Density and bulk modulus of crystals that contain niobium

Here we compare 8 crystals that contain niobium. For each one the table gives the density and bulk modulus. The values come from SevenNet-0 calculations in SevenNet.

```
crystal,structure,density (g/cm³),bulk modulus (GPa)
NbSbO5,Cmc2_1,4.8,93.7
TiNbSi2Ge2,C2,6.1,139.0
ZrHfNb2O8,C222,5.8,153.5
NbMnAlCo,F-43m,7.2,188.2
Zr2NbO6,Immm,6.2,208.8
TaNbB2O8,I-4m2,6.4,246.8
Zr3Nb2N5,R-3m,7.5,286.6
Hf2NbWC4,C2/m,12.1,288.6
```

The table shows a trend. The density is usually higher in crystals whose bulk modulus is higher. An exception is ZrHfNb2O8 against TiNbSi2Ge2: ZrHfNb2O8 has the higher bulk modulus of the two (153.5 GPa against 139.0 GPa), yet its density of 5.8 g/cm³ is lower than that of TiNbSi2Ge2 (6.1 g/cm³). The bulk modulus ranges from 93.7 GPa for NbSbO5 to 288.6 GPa for Hf2NbWC4. The bulk modulus of Zr3Nb2N5 is 286.6 GPa. The bulk modulus of Hf2NbWC4 is 288.6 GPa, nearly the same. Yet the density is 7.5 g/cm³ for Zr3Nb2N5 and 12.1 g/cm³ for Hf2NbWC4.